Table of density and volume per atom for crystals of space group I4/m that contain oxygen

The table lists 10 crystals of space group I4/m that contain oxygen together with their density and volume per atom, calculated with PET-OMAD-S in UPET. The mean atomic mass given in the table is not a result of the calculations but follows directly from the chemical formula.

\begin{tabular}{lrrr}
\hline
crystal & density (g/cm³) & mean atomic mass (u) & volume per atom (Å³) \\
\hline
Ba2CaWO6 & 6.75 & 59.5 & 14.6 \\
PbZrO3 & 6.72 & 69.3 & 17.1 \\
Sn4O5 & 6.45 & 61.6 & 15.9 \\
SrTiO3 & 4.37 & 36.7 & 14.0 \\
La2ReO5 & 7.44 & 68.0 & 15.2 \\
PbTiO3 & 6.91 & 60.6 & 14.6 \\
Sr2ZnMoO6 & 5.85 & 43.3 & 12.3 \\
Sr2TiSnO6 & 5.83 & 43.8 & 12.5 \\
Ba2TaBiO6 & 8.12 & 76.1 & 15.6 \\
Ba2CaMoO6 & 5.79 & 50.7 & 14.5 \\
\hline
\end{tabular}

Crystals with a higher mean atomic mass tend to have a higher density as well. An exception is PbZrO3 compared with PbTiO3. Although PbZrO3 has the higher mean atomic mass, 69.3 u against 60.6 u, its density of 6.72 g/cm³ is lower than the 6.91 g/cm³ of PbTiO3. Of all crystals listed, Ba2TaBiO6 has the highest density (8.12 g/cm³) and SrTiO3 the lowest (4.37 g/cm³). A mean density of 5.35 g/cm³ is found for the 3 crystals that contain strontium, and one of 6.88 g/cm³ for the rest.